For 8 crystals of space group R3 that contain oxygen, the table gives the lattice parameters a. These are calculated values, obtained with PBE in GPAW. Only the mean atomic mass is not a calculated result. It is obtained from the chemical formula.

```
crystal    mean atomic mass (u)   a (Å)
LaTaPb2O6                  83.0  6.2246
La2LuInO6                  66.4  5.9028
Hf2FeCuO6                  57.2  5.4010
NbVAg2O6                   45.6  5.5056
Y3TiO6                     41.1  5.6581
Zr2FeCuO6                  39.8  5.4077
Al3BiO6                    38.6  5.1415
ZnCdSi2O6                  33.0  4.8904
```

The mean atomic mass and the lattice parameter a tend to move in the same direction here, so crystals with a higher mean atomic mass generally have a larger lattice parameter a. The trend does not hold for Hf2FeCuO6 and Y3TiO6. With 57.2 u against 41.1 u, Hf2FeCuO6 has the higher mean atomic mass, and still its lattice parameter a, at 5.4010 Å, is smaller than that of Y3TiO6, at 5.6581 Å. The lattice parameter a is largest for LaTaPb2O6, with 6.2246 Å, and smallest for ZnCdSi2O6, with 4.8904 Å.